# Crystals that contain oxygen: effective electron mass and minimum direct gap

We calculate the effective electron mass and minimum direct gap of 14 crystals that contain oxygen with PW91, using VASP 6.6.1, and collect the results below. These calculations use structures previously relaxed with PBE. The mean atomic mass column reflects the formula of each crystal, not a computed value. The calculations say nothing about whether each of these crystals can be made. Some of them exist only on paper.

```
crystal      structure  electron mass (mₑ)  minimum direct gap (eV)  mean atomic mass (u)
LuScO3          I4/mcm                 1.8                     1.51                  53.6
HgSO4           Pmn2_1                 0.4                     1.71                  49.4
SnSiO4            Cmmm                 0.3                     1.85                  35.1
NaCa2Nb3O10     P4/mmm                 0.5                     1.91                  33.9
SrCaSn2O6       P4/mmm                 0.2                     2.12                  46.1
CaSnO2             R3m                 1.5                     2.37                  47.7
LuYSc2O6        P4/mmm                 0.5                     2.50                  45.0
Na3NbO8          I-42m                 2.4                     2.77                  24.2
Li2TaAsO6           R3                 0.7                     3.15                  36.6
CdSO4           Pmn2_1                 0.4                     3.24                  34.7
SrCaZr2O6       P4/mmm                 0.5                     3.63                  40.6
HfO2            P2_1/c                 1.5                     4.06                  70.2
PbSO4           Pmn2_1                 0.8                     4.07                  50.5
Hf2GeO6           C222                 0.7                     4.45                  58.4
```

In this set the minimum direct gap does not follow the effective electron mass in any clear way. The mean minimum direct gap is 2.11 eV over the 3 crystals that contain tin and 3.00 eV over the others. The minimum direct gap ranges from 1.51 eV for LuScO3 up to 4.45 eV for Hf2GeO6.